Below are 18 crystals of space group R32 with their density, mean nearest-neighbour distance and band gap. The values were calculated with PBE, using Quantum ESPRESSO 7.5.

```json
[
  {"crystal": "Be2TlBO3F2", "density (g/cm³)": 4.47, "mean nearest-neighbour distance (Å)": 1.6270, "band gap (eV)": 4.58},
  {"crystal": "LuAlO3", "density (g/cm³)": 7.55, "mean nearest-neighbour distance (Å)": 1.9987, "band gap (eV)": 4.43},
  {"crystal": "Sr2SiCO6", "density (g/cm³)": 3.27, "mean nearest-neighbour distance (Å)": 1.6532, "band gap (eV)": 3.36},
  {"crystal": "SrSc2ZrO6", "density (g/cm³)": 4.66, "mean nearest-neighbour distance (Å)": 2.0547, "band gap (eV)": 3.15},
  {"crystal": "BaSc2ZrO6", "density (g/cm³)": 5.08, "mean nearest-neighbour distance (Å)": 2.0715, "band gap (eV)": 3.08},
  {"crystal": "LaGa2BiO6", "density (g/cm³)": 7.99, "mean nearest-neighbour distance (Å)": 2.0807, "band gap (eV)": 2.39},
  {"crystal": "ZrCdO3", "density (g/cm³)": 6.09, "mean nearest-neighbour distance (Å)": 2.1391, "band gap (eV)": 2.38},
  {"crystal": "BaSc2TiO6", "density (g/cm³)": 4.55, "mean nearest-neighbour distance (Å)": 1.9882, "band gap (eV)": 2.11},
  {"crystal": "Sc2AlBiO6", "density (g/cm³)": 5.60, "mean nearest-neighbour distance (Å)": 1.9662, "band gap (eV)": 1.70},
  {"crystal": "BaSc2SnO6", "density (g/cm³)": 5.29, "mean nearest-neighbour distance (Å)": 2.0657, "band gap (eV)": 1.22},
  {"crystal": "Hf3W3Sb2", "density (g/cm³)": 14.63, "mean nearest-neighbour distance (Å)": 2.7364, "band gap (eV)": 0.00},
  {"crystal": "TaNb5N6", "density (g/cm³)": 9.24, "mean nearest-neighbour distance (Å)": 2.2280, "band gap (eV)": 0.00},
  {"crystal": "Ni3Se2", "density (g/cm³)": 7.25, "mean nearest-neighbour distance (Å)": 2.3790, "band gap (eV)": 0.00},
  {"crystal": "LiMgOs2O6", "density (g/cm³)": 8.08, "mean nearest-neighbour distance (Å)": 1.9599, "band gap (eV)": 0.00},
  {"crystal": "Ti3S2", "density (g/cm³)": 4.17, "mean nearest-neighbour distance (Å)": 2.4146, "band gap (eV)": 0.00},
  {"crystal": "Ru11Mo", "density (g/cm³)": 12.02, "mean nearest-neighbour distance (Å)": 2.6528, "band gap (eV)": 0.00},
  {"crystal": "Hf3W3Bi2", "density (g/cm³)": 15.72, "mean nearest-neighbour distance (Å)": 2.7819, "band gap (eV)": 0.00},
  {"crystal": "Zr3O", "density (g/cm³)": 6.66, "mean nearest-neighbour distance (Å)": 2.2730, "band gap (eV)": 0.00}
]
```

In most cases, the crystal with the larger mean nearest-neighbour distance has the smaller band gap. Not every pair follows the tendency. ZrCdO3 has a larger mean nearest-neighbour distance than LiMgOs2O6 (2.1391 Å against 1.9599 Å), yet its band gap of 2.38 eV is larger than the 0.00 eV of LiMgOs2O6. BaSc2ZrO6 is another exception. Its mean nearest-neighbour distance is larger than that of Sc2AlBiO6 (2.0715 Å against 1.9662 Å), yet its band gap is larger (3.08 eV against 1.70 eV). For LuAlO3 and BaSc2TiO6, the mean nearest-neighbour distance hardly differs (1.9987 Å, 1.9882 Å), while the band gap does (4.43 eV, 2.11 eV).